The table below holds calculated values of volume per atom, minimum optical phonon frequency and lattice parameter c for 12 crystals with the hcp structure. All of them come from SevenNet-l3i5 runs in SevenNet.

| crystal | volume per atom (Å³) | min. optical phonon at Γ (cm⁻¹) | c (Å) |
|---|---|---|---|
| Co | 10.810 | 128.21 | 4.0012 |
| Ni | 10.820 | 141.85 | 4.0527 |
| Cu | 11.785 | 99.31 | 4.1763 |
| Os | 14.354 | 118.21 | 4.3422 |
| Re | 15.092 | 79.71 | 4.4959 |
| Al | 16.484 | 123.54 | 4.7658 |
| Ag | 18.056 | 63.50 | 4.8131 |
| Au | 18.180 | 28.83 | 4.9567 |
| Ta | 18.873 | 49.93 | 5.3307 |
| Nb | 18.974 | 62.62 | 5.3767 |
| Li | 20.092 | 92.16 | 4.9612 |
| Mg | 22.914 | 109.60 | 5.1707 |

Co shows the smallest volume per atom, 10.810 Å³, and Mg the largest, 22.914 Å³. In most pairs of crystals, the one with the larger lattice parameter c also has the larger volume per atom. Ta breaks the pattern relative to Li. Its lattice parameter c is larger (5.3307 Å against 4.9612 Å), and still its volume per atom is smaller (18.873 Å³ against 20.092 Å³). A further counterexample comes from Nb and Mg. The lattice parameter c of Nb (5.3767 Å) exceeds that of Mg (5.1707 Å), yet Nb has a volume per atom of 18.974 Å³, which is smaller than the 22.914 Å³ of Mg.